**Crystals of space group Fd-3m that contain oxygen: minimum direct gap, density and lattice parameter a**

Calculations with r2SCAN in the unnamed plane-wave code give the minimum direct gap, density and lattice parameter a of the 17 crystals of space group Fd-3m that contain oxygen listed here. The column for mean atomic mass is derived from the formula rather than from the calculations.

```
crystal   mean atomic mass (u)  minimum direct gap (eV)  density (g/cm³)    a (Å)
LiReO4                    42.9                      4.6            5.235   8.6735
TiO2                      26.6                      3.8            1.825   8.3452
GeO2                      34.9                      3.8            2.800   7.9175
Y2Hf2O7                   58.8                      3.8            7.514  10.4570
La2Sn2O7                  57.0                      3.5            6.748  10.7280
Sn2Bi2O7                  69.8                      3.5            8.498  10.6253
Y2Zr2O7                   42.9                      3.4            5.431  10.4924
Y2Ti2O7                   35.0                      3.3            4.979  10.0945
La2Ti2O7                  44.1                      3.3            5.689  10.4275
Lu2Ti2O7                  50.7                      3.1            7.410   9.9992
Lu2Zr2O7                  58.6                      2.9            7.617  10.3969
Sn2As2O7                  45.4                      2.7            6.168  10.2447
Sn2Sb2O7                  53.9                      2.7            6.762  10.5219
SnO2                      50.2                      2.4            2.911   8.8269
Y2Pt2O7                   61.8                      2.2            8.549  10.1851
VAgO3                     41.4                      1.3            5.729   9.8619
In2Sn2O7                  52.6                      1.1            7.175  10.2348
```

The mean atomic mass generally follows the lattice parameter a. A larger lattice parameter a usually comes with a higher mean atomic mass, though not in every case. One counterexample is Y2Zr2O7, whose lattice parameter a of 10.4924 Å is larger than that of Y2Pt2O7 (10.1851 Å), although its mean atomic mass, 42.9 u, is lower than the 61.8 u of Y2Pt2O7. For Y2Ti2O7 the lattice parameter a is 10.0945 Å and for Y2Pt2O7 it is 10.1851 Å, almost the same. Their mean atomic mass, at 35.0 u and 61.8 u, is clearly different.